### Lattice parameter c and density calculated for crystals of the WC type

We report here the lattice parameter c and density of 14 crystals of the WC type, as calculated at the MS2 level in GPAW 26.7.0. The mean atomic mass given in the table is derived from the composition alone and is not a result of the calculations.

```
crystal  mean atomic mass (u)   c (Å)  density (g/cm³)
AgAu                   152.42  4.7329            14.93
TaS                    106.50  3.3351            11.63
TaP                    105.96  3.3193            11.23
WN                      98.92  2.8927            16.31
TaN                     97.48  2.8800            15.17
CuAg                    85.71  4.3533             9.98
MoP                     63.46  3.1933             7.33
NbS                     62.48  3.3202             6.70
TiV                     49.40  4.6226             5.35
VS                      41.50  3.0893             5.21
TiN                     30.94  2.7036             5.26
ScN                     29.48  2.8173             4.20
BP                      20.89  2.6034             3.40
BN                      12.41  2.2144             3.56
```

Of the crystals considered, WN has the highest density, at 16.31 g/cm³, whereas BP, at 3.40 g/cm³, has the lowest. Crystals with a higher mean atomic mass generally have a higher density as well.

AgAu and WN depart from this pattern: with 152.42 u against 98.92 u, AgAu has the higher mean atomic mass, yet its density of 14.93 g/cm³ is lower than the 16.31 g/cm³ found for WN. The lower density of AgAu compared with WN, despite its heavier atoms, is explained by its volume per atom: 16.96 Å³ as opposed to 10.07 Å³. In the series VS 5.21 g/cm³, NbS 6.70 g/cm³, TaS 11.63 g/cm³, in which a single element is replaced by the next one down its group, the density increases at each step. Crystals that contain tantalum, of which there are 3, show a mean density of 12.68 g/cm³, against 7.48 g/cm³ for the rest of the table.